### Tungsten-doped crystals: change in volume per atom, density of states near the Fermi level and distance to the site's neighbours

Values of change in volume per atom, density of states near the Fermi level and distance to the site's neighbours for 13 tungsten-doped crystals are given below. They were computed with the unnamed code using PBE.

```
crystal      crystal structure                     defect  change in volume (%)  DOS within 0.4 eV of the Fermi level (states/eV per atom)  mean distance to neighbours (Å)
Lu8Te                    P-62m  W-doped, cell of 27 atoms                 -2.41                                                      1.008                             3.43
HfTiSi4                   F222  W-doped, cell of 36 atoms                 -1.69                                                      0.312                             2.70
Zr2HfTiSi4                  Pm  W-doped, cell of 32 atoms                 -1.65                                                      0.377                             2.66
Zr3Ta2C5                  R-3m  W-doped, cell of 30 atoms                 -1.53                                                      0.270                             2.28
ScCu                 CsCl type  W-doped, cell of 32 atoms                 -1.49                                                      0.878                             2.68
ZrRu                 CsCl type  W-doped, cell of 32 atoms                 -1.01                                                      0.469                             2.76
HfTi4N5                   R-3m  W-doped, cell of 40 atoms                 -0.87                                                      0.410                             2.21
Ta2NbC3                  P-3m1  W-doped, cell of 24 atoms                 -0.68                                                      0.329                             2.22
TaNb3C3                    R3m  W-doped, cell of 28 atoms                 -0.64                                                      0.390                             2.10
Nb2AlC                P6_3/mmc  W-doped, cell of 32 atoms                 -0.59                                                      0.373                             2.14
Ti3Al2Mo3C4               P3m1  W-doped, cell of 48 atoms                  0.00                                                      0.424                             2.11
TiMoN2                P6_3/mmc  W-doped, cell of 32 atoms                  0.10                                                      0.531                             2.17
ReB2                  P6_3/mmc  W-doped, cell of 24 atoms                  0.54                                                      0.238                             2.27
```

The data show a general tendency for distance to the site's neighbours to fall as change in volume per atom rises. W-doped ReB2 departs from the tendency relative to W-doped TaNb3C3: change in volume per atom 0.54 % against -0.64 %, distance to the site's neighbours 2.27 Å against 2.10 Å. Its distance to the site's neighbours is thus larger although its change in volume per atom is larger.